Comparing maximum gap near the Fermi level, substitution energy, change in volume per atom and distance to the site's neighbours among germanium-doped crystals

Below, 8 germanium-doped crystals are compared by their maximum gap near the Fermi level, substitution energy, change in volume per atom and distance to the site's neighbours, each calculated with r2SCAN as implemented in the unnamed code.

| crystal | crystal structure | defect | max. gap near the Fermi level (eV) | substitution energy (eV) | change in volume (%) | mean distance to neighbours (Å) |
|---|---|---|---|---|---|---|
| Sr4SnO6 | R-3c | Ge-doped, cell of 44 atoms | 3.60 | 0.027 | −1.472 | 1.9658 |
| Ca2SnO4 | Pbam | Ge-doped, cell of 56 atoms | 3.47 | 0.505 | −1.203 | 1.9695 |
| OsAs2 | Pnnm | Ge-doped, cell of 24 atoms | 0.70 | 1.043 | 0.288 | 2.5105 |
| In2O3 | R-3c | Ge-doped, cell of 40 atoms | 1.60 | 1.332 | −0.921 | 1.9670 |
| Al4SbP3 | Cm | Ge-doped, cell of 32 atoms | 0.86 | 2.140 | 0.756 | 2.4304 |
| GaAlP2 | Pmc2_1 | Ge-doped, cell of 32 atoms | 1.42 | 2.368 | 0.868 | 2.4207 |
| AlIn3N4 | Pm | Ge-doped, cell of 32 atoms | 0.51 | 3.071 | 1.020 | 1.9243 |
| CdTe | wurtzite | Ge-doped, cell of 36 atoms | 0.89 | 3.338 | −1.201 | 2.6461 |

There is a general trend for the change in volume per atom to be smaller where the maximum gap near the Fermi level is larger. Ge-doped GaAlP2 does not fit this tendency: its maximum gap near the Fermi level is larger than that of Ge-doped OsAs2 (1.42 eV against 0.70 eV), yet its change in volume per atom is larger (0.868 % against 0.288 %). Splitting the table helps here: the 3 crystals that contain aluminium average 0.881 % in change in volume per atom, the remaining ones −0.902 %.